Point defects in crystals that contain platinum: maximum gap near the Fermi level and outward shift of the neighbours

The table lists the maximum gap near the Fermi level and outward shift of the neighbours of 6 point defects in crystals that contain platinum, calculated with r2SCAN+rVV10 in the unnamed code.

| crystal | crystal structure | defect | max. gap near the Fermi level (eV) | mean outward shift of neighbours (Å) |
|---|---|---|---|---|
| HfPtSn2S8 | P3m1 | Sn-on-S antisite (site 7 of 8), cell of 36 atoms | 0.269 | 0.09 |
| Na2PtC2 | P-3m1 | C vacancy, cell of 29 atoms | 0.346 | -0.28 |
| PtSn2Se3S3 | Cm | Pt vacancy, cell of 35 atoms | 0.905 | 0.11 |
| PtSn3Se8 | P-3m1 | Se vacancy (site 4 of 4), cell of 35 atoms | 0.341 | 0.06 |
| ZrPtTeS3 | P3m1 | S-on-Te antisite, cell of 24 atoms | 0.402 | -0.05 |
| PtSnS4 | P2/m | Sn vacancy, cell of 23 atoms | 0.238 | -0.04 |

The table shows no clear relation between the maximum gap near the Fermi level and the outward shift of the neighbours. The maximum gap near the Fermi level hardly separates the C vacancy in Na2PtC2 (0.346 eV) from the Se vacancy in PtSn3Se8 (0.341 eV), while the outward shift of the neighbours does: -0.28 Å against 0.06 Å. The Pt vacancy in PtSn2Se3S3 tops the table in maximum gap near the Fermi level with 0.905 eV. The Sn vacancy in PtSnS4 sits at the bottom with 0.238 eV.